# Crystals that contain oxygen and their volume per atom and density

We look at the volume per atom and density of 20 crystals that contain oxygen. The numbers are calculated, not measured. The method is SevenNet-0, and the program is SevenNet.

| crystal | structure | volume per atom (Å³) | density (g/cm³) |
|---|---|---|---|
| LaLuTa2O8 | C2 | 13.0 | 8.531 |
| ScTiBi2O6 | R3 | 13.4 | 7.503 |
| TaCrO4 | I4_1md | 11.4 | 7.238 |
| LaNiO3 | R-3c | 11.7 | 6.950 |
| NaTaO3 | R-3c | 12.2 | 6.840 |
| Na2IrO3 | C2/m | 11.8 | 6.717 |
| BaLaCo2O6 | P4/mmm | 12.2 | 6.664 |
| Ba2FeMoO6 | P4/mmm | 13.8 | 6.301 |
| Ga2CdO4 | spinel | 11.9 | 6.273 |
| HfSiO4 | C2/m | 12.3 | 6.109 |
| GaInO3 | R3m | 12.7 | 6.087 |
| TiV2WO8 | Pm | 11.1 | 5.757 |
| NbO2 | P4_2/mnm | 12.2 | 5.658 |
| BaSrCo2O6 | P-6m2 | 13.1 | 5.569 |
| SiGeO4 | P2_12_12 | 8.6 | 5.275 |
| SiGeO4 | I4_1md | 8.9 | 5.149 |
| TiGeO4 | P2_1/c | 10.2 | 4.985 |
| Li2TaNbO6 | I4mm | 12.9 | 4.951 |
| SiGe2SnO8 | C2 | 16.4 | 3.539 |
| TiSi3O8 | P-4 | 18.2 | 1.973 |

Of all crystals in the table, TiSi3O8 has the largest volume per atom, at 18.2 Å³. The smallest volume per atom belongs to SiGeO4 (P2_12_12), at 8.6 Å³. There is no clear tendency linking the volume per atom to the density here. Recall the basic relation. Density is mass per atom over volume per atom. For u and Å³, the factor 1.6605 yields g/cm³.